In this exercise we look at 18 crystals that contain sulfur. Their maximum zone-centre phonon frequency without LO shift and mean nearest-neighbour distance were calculated with SevenNet-0+D3(BJ), using SevenNet, and are listed in the table.

| crystal | max. phonon at Γ, no LO shift (cm⁻¹) | mean nearest-neighbour distance (Å) |
|---|---|---|
| Cs2CdS2O6 (R-3m) | 921 | 1.9085 |
| Al2SeS (R3m) | 486 | 2.3718 |
| MgAl2S4 (spinel) | 435 | 2.3946 |
| Cu2HgGeS4 (I-42m) | 355 | 2.3013 |
| WTeS (P-3m1) | 352 | 2.5201 |
| GaInSeS2 (Cmc2_1) | 343 | 2.3677 |
| TiSnS4 (P3m1) | 340 | 2.4959 |
| HfPtS4 (P2/m) | 340 | 2.4294 |
| ZrHf4S10 (C2/m) | 339 | 2.5365 |
| ZrTiSe2S2 (P3m1) | 338 | 2.5333 |
| PtSn2S6 (C2/m) | 327 | 2.4691 |
| Ga2SeS (R3m) | 306 | 2.4050 |
| Zn5Hg2Te6S (R3m) | 271 | 2.6135 |
| In2SeS (R3m) | 270 | 2.5946 |
| Sb2SeSI2 (Pmn2_1) | 266 | 2.7697 |
| Cd2SeS (R3m) | 258 | 2.5677 |
| SbAsTe2S (R3m) | 201 | 2.8405 |
| RbKS (P4/nmm) | 181 | 3.1664 |

Of all the crystals listed, Cs2CdS2O6 has the highest maximum zone-centre phonon frequency without LO shift (921 cm⁻¹) and RbKS the lowest (181 cm⁻¹). A larger mean nearest-neighbour distance mostly goes with a lower maximum zone-centre phonon frequency without LO shift in this table. Compare WTeS with Ga2SeS. The mean nearest-neighbour distance of WTeS is larger (2.5201 Å against 2.4050 Å), while its maximum zone-centre phonon frequency without LO shift is higher (352 cm⁻¹ against 306 cm⁻¹). Another case to look at is Al2SeS compared with Cu2HgGeS4. Although Al2SeS has the larger mean nearest-neighbour distance of the two, at 2.3718 Å against 2.3013 Å, its maximum zone-centre phonon frequency without LO shift is higher: 486 cm⁻¹ for Al2SeS, 355 cm⁻¹ for Cu2HgGeS4. For Al2SeS 486 cm⁻¹, Ga2SeS 306 cm⁻¹, In2SeS 270 cm⁻¹, where a single element moves down its group, the maximum zone-centre phonon frequency without LO shift falls every time.